Computed defect formation energy, maximum shift of a host atom and outward shift of the neighbours for a set of sulfur vacancies

For 15 sulfur vacancies, the defect formation energy, maximum shift of a host atom and outward shift of the neighbours were determined by calculation. The method was MACE-MPA-0 and the code was MACE 0.3.16.

```
crystal	crystal structure	defect	defect formation energy (eV)	max. shift of a host atom (Å)	mean outward shift of neighbours (Å)
B2TeS2	–	S vacancy, sheet, cell of 34 atoms	2.943	0.5	0.5
Hf2SeS3	–	S vacancy (site 1 of 3), sheet, cell of 35 atoms	2.828	0.4	0.4
ZrHfSO3	Pmm2	S vacancy, cell of 23 atoms	3.346	0.2	0.2
CsLuS2	P6_3/mmc	S vacancy, cell of 31 atoms	4.151	0.1	0.1
PtSn2Se3S3	–	S vacancy (site 1 of 3), sheet, cell of 26 atoms	1.202	0.2	0.1
TaWMoS6	–	S vacancy (next to 1 Ta and 2 W), sheet, cell of 26 atoms	2.622	0.2	0.1
HfSn3S8	R-3m	S vacancy (next to 3 Sn), cell of 23 atoms	1.195	0.5	0.1
La4MgS6O	P6_3mc	S vacancy (5-fold site), cell of 23 atoms	3.831	0.3	0.1
Ni3Sn2S2	R-3m	S vacancy, cell of 27 atoms	1.944	0.3	0.0
ZnS	wurtzite	S vacancy, cell of 35 atoms	2.329	0.8	-0.1
AlInS3	P6_3/mmc	S vacancy (3-fold site), cell of 29 atoms	3.142	0.6	-0.1
Zn2CdSeS2	P3m1	S vacancy (next to 1 Cd and 3 Zn), cell of 23 atoms	3.233	1.2	-0.2
CdS	wurtzite	S vacancy, cell of 35 atoms	1.472	0.5	-0.5
ScCuS2	P3m1	S vacancy (3-fold site), cell of 35 atoms	2.833	0.7	-0.7
LiHS	Pcca	S vacancy (site 2 of 2), cell of 47 atoms	2.438	1.6	-1.6
```

The outward shift of the neighbours is largest for the S vacancy in B2TeS2, at 0.5 Å, and smallest for the S vacancy in LiHS, at -1.6 Å. In broad terms, the outward shift of the neighbours tends to be smaller where the maximum shift of a host atom is larger. The S vacancy in B2TeS2 and the S vacancy in CsLuS2 run counter to this tendency. The maximum shift of a host atom of the S vacancy in B2TeS2 (0.5 Å) exceeds that of the S vacancy in CsLuS2 (0.1 Å), whereas the outward shift of the neighbours of the S vacancy in B2TeS2 (0.5 Å) is larger than that of the S vacancy in CsLuS2 (0.1 Å). All defects are treated as neutral, and their energies refer to atoms exchanged with the pure elements.